Take 10 crystals of space group P31m that contain arsenic. Their lattice parameter c and Young's modulus were worked out with SevenNet-0 in SevenNet 0.13.0, and that is what the table shows.

```
crystal        c (Å)  Young's modulus (GPa)
In6Sb2AsP3     7.280                   37.8
In6SbAs2P3     7.135                   48.3
Al3In3Sb2As3P  7.000                   51.8
Al3In3SbAs3P2  6.878                   60.1
GaIn5As2N4     6.189                   64.5
Al3Ga2BAs6     6.483                   78.3
Al3GaB2As6     6.390                   82.9
Al5GaAs3P3     6.508                   88.2
Al5GaAs2N4     5.662                   95.0
Ga6AsN5        5.414                  119.7
```

In6Sb2AsP3 comes out with the largest lattice parameter c in the table, 7.280 Å, while Ga6AsN5 has the smallest, 5.414 Å. On the whole, the larger the lattice parameter c, the lower the Young's modulus, as a rule rather than without fail. The tendency does not hold for every pair. Al5GaAs3P3 has the larger lattice parameter c (6.508 Å against 6.189 Å for GaIn5As2N4), yet its Young's modulus of 88.2 GPa is higher than that of GaIn5As2N4, at 64.5 GPa. The mean lattice parameter c is 5.755 Å for the 3 crystals that contain nitrogen and 6.811 Å for all the rest.